### Density and volume per atom of crystals that contain germanium

So what we're looking at is density and volume per atom for 8 crystals that contain germanium, all calculated with PBE in VASP 6.6.1.

| crystal | density (g/cm³) | volume per atom (Å³) |
|---|---|---|
| Ge2Sb2O (P3m1) | 6.11 | 22.01 |
| PtGe3 (Cu3Au type) | 9.60 | 17.86 |
| Ti3Ge2 (Pn-3m) | 4.51 | 21.28 |
| GeB2C3 (P4/mmm) | 4.07 | 8.85 |
| SiGe4 (P-6m2) | 5.73 | 18.47 |
| Zr7Ge (Im-3m) | 6.76 | 21.82 |
| Rb2Ge3 (I4_132) | 3.82 | 33.79 |
| Sc2GeTe2 (I4/mmm) | 4.53 | 30.60 |

For volume per atom, the two ends are Rb2Ge3 at 33.79 Å³ and GeB2C3 at 8.85 Å³. Knowing the density of a crystal in this table doesn't really tell you much about its volume per atom. Here is the rule we rely on: mean atomic mass divided by volume per atom gives the density. In units of u and Å³, a factor of 1.6605 turns that into g/cm³.